## Table of density and volume per atom for crystals of space group F-43m that contain sulfur

Calculated here with PBE in SIESTA 5.4.2: density and volume per atom of 8 crystals of space group F-43m that contain sulfur, one row per crystal. The column for mean atomic mass is fixed by each formula and was not calculated.

| crystal | density (g/cm³) | volume per atom (Å³) | mean atomic mass (u) |
|---|---|---|---|
| NiPdRh4S8 | 5.73 | 17.255 | 59.5 |
| Cu2S | 5.85 | 15.064 | 53.1 |
| ReTeS | 8.61 | 22.229 | 115.3 |
| ZnCr4FeS8 | 3.84 | 18.106 | 41.8 |
| Cr4CdFeS8 | 3.98 | 18.855 | 45.2 |
| TaTeS | 7.55 | 24.987 | 113.5 |
| Zn2SeS | 4.62 | 21.745 | 60.4 |
| NaIn5S8 | 4.09 | 24.743 | 61.0 |

Looking down the volume per atom column, the values run from 15.064 Å³ for Cu2S to 24.987 Å³ for TaTeS. Crystals with a larger volume per atom tend to have a higher mean atomic mass as well, though not in every case. An exception is ZnCr4FeS8 against Cu2S. Its volume per atom is larger (18.106 Å³ against 15.064 Å³), yet its mean atomic mass is lower (41.8 u against 53.1 u). A further pair goes against the trend as well. Compared with NiPdRh4S8, Cr4CdFeS8 has the larger volume per atom, 18.855 Å³ against 17.255 Å³, but its mean atomic mass, at 45.2 u, is lower than the 59.5 u of NiPdRh4S8.